For 8 crystals of space group Pc, we calculated the band gaps with LDA in CP2K, and the results are collected below. The geometries used here come from an earlier relaxation with PBEsol. The mean atomic mass was worked out from the formula of each crystal, not from the calculations.

```
crystal,band gap (eV),mean atomic mass (u)
Sc3InO6,3.7,35
Mg2SiGeN4,3.5,26
Al3InO6,3.4,29
ZrTiO4,2.8,34
Mg2SiSnN4,2.5,31
Ga3InO6,1.8,42
ZrVSe4,0.0,76
VMo3C2,0.0,60
```

Averaged over the 4 entries that contain oxygen, the band gap comes to 2.9 eV, against 1.5 eV for the remaining crystals. A larger band gap tends to go with a lower mean atomic mass, although not in every case. One exception is Sc3InO6 against Al3InO6: Sc3InO6 has the larger band gap (3.7 eV against 3.4 eV), yet its mean atomic mass is higher, at 35 u compared with 29 u.